Using VASP with rVV10, I obtained volume per atom, minimum direct gap and density for 11 crystals that contain arsenic. These are listed in the table. A note on the mass column. No calculation is needed for it. It comes from the chemical formula alone.

```json
[
  {"crystal": "Ge2As2Te5", "structure": "P-3m1", "volume per atom (Å³)": 29.22, "minimum direct gap (eV)": 0.41, "density (g/cm³)": 5.9, "mean atomic mass (u)": 103.68},
  {"crystal": "AsSe2", "structure": "C2", "volume per atom (Å³)": 26.87, "minimum direct gap (eV)": 0.79, "density (g/cm³)": 4.8, "mean atomic mass (u)": 77.62},
  {"crystal": "B4AsN3", "structure": "Amm2", "volume per atom (Å³)": 11.32, "minimum direct gap (eV)": 0.29, "density (g/cm³)": 2.9, "mean atomic mass (u)": 20.02},
  {"crystal": "AsS2", "structure": "C2/m", "volume per atom (Å³)": 22.29, "minimum direct gap (eV)": 1.17, "density (g/cm³)": 3.5, "mean atomic mass (u)": 46.35},
  {"crystal": "AlB5As6", "structure": "P-62m", "volume per atom (Å³)": 20.56, "minimum direct gap (eV)": 0.61, "density (g/cm³)": 3.6, "mean atomic mass (u)": 44.21},
  {"crystal": "Al2SbAs", "structure": "R3m", "volume per atom (Å³)": 27.27, "minimum direct gap (eV)": 0.19, "density (g/cm³)": 3.8, "mean atomic mass (u)": 62.66},
  {"crystal": "ScPbAsI2", "structure": "P-6m2", "volume per atom (Å³)": 41.25, "minimum direct gap (eV)": 0.84, "density (g/cm³)": 4.7, "mean atomic mass (u)": 116.18},
  {"crystal": "LiAsO3", "structure": "R3m", "volume per atom (Å³)": 14.68, "minimum direct gap (eV)": 0.76, "density (g/cm³)": 2.9, "mean atomic mass (u)": 25.97},
  {"crystal": "As2H2C9S2Cl2", "structure": "P-1", "volume per atom (Å³)": 15.78, "minimum direct gap (eV)": 0.86, "density (g/cm³)": 2.4, "mean atomic mass (u)": 23.23},
  {"crystal": "GaB2As3", "structure": "Imm2", "volume per atom (Å³)": 17.11, "minimum direct gap (eV)": 0.82, "density (g/cm³)": 5.1, "mean atomic mass (u)": 52.68},
  {"crystal": "Ga2B2AsN3", "structure": "Pmm2", "volume per atom (Å³)": 14.77, "minimum direct gap (eV)": 1.07, "density (g/cm³)": 3.9, "mean atomic mass (u)": 34.75}
]
```

Now compare mean atomic mass and volume per atom. Crystals with a higher mean atomic mass mostly have a larger volume per atom as well. This is a tendency, not a strict rule. Not every pair follows the trend. For AsSe2 the mean atomic mass is 77.62 u and the volume per atom is 26.87 Å³. For Al2SbAs they are 62.66 u and 27.27 Å³. So AsSe2 has the higher mean atomic mass, but its volume per atom is smaller.

Calculations of this kind do not tell us whether all of these crystals can be made. Some exist only on paper.